Table: effective electron mass, minimum direct gap and effective hole mass for crystals that contain caesium

The table below lists the effective electron mass, minimum direct gap and effective hole mass of 11 crystals that contain caesium, which I calculated with SCAN in VASP.

| crystal | structure | electron mass (mₑ) | minimum direct gap (eV) | hole mass (mₑ) |
|---|---|---|---|---|
| CsGeI3 | cubic perovskite | 0.1 | 0.5 | 0.04 |
| CsGeI2Br | P4/mmm | 0.1 | 0.5 | 0.05 |
| CsGeBr3 | cubic perovskite | 0.1 | 0.6 | 0.06 |
| CsGeCl3 | cubic perovskite | 0.2 | 1.0 | 0.09 |
| CsLi2Sb | Heusler | 0.4 | 1.5 | 0.25 |
| CsAu3Te2 | P-3m1 | 0.3 | 2.3 | 0.72 |
| CsAu3Se2 | P-3m1 | 0.3 | 2.4 | 0.56 |
| CsAu3S2 | P-3m1 | 0.4 | 2.4 | 0.57 |
| Cs2PtCl6 | Fm-3m | 0.9 | 2.4 | 3.53 |
| Cs2AgBiBr6 | Fm-3m | 0.3 | 2.5 | 0.36 |
| CsCaBr3 | cubic perovskite | 0.3 | 5.4 | 1.38 |

Broadly, I see effective hole mass and minimum direct gap rising and falling together here, in the sense that a larger effective hole mass tends to come with a larger minimum direct gap. Compare CsAu3Te2 and Cs2AgBiBr6. The effective hole mass is 0.72 mₑ for CsAu3Te2 and 0.36 mₑ for Cs2AgBiBr6, the minimum direct gap 2.3 eV and 2.5 eV. Here the crystal with the larger effective hole mass has the smaller minimum direct gap, contrary to the trend.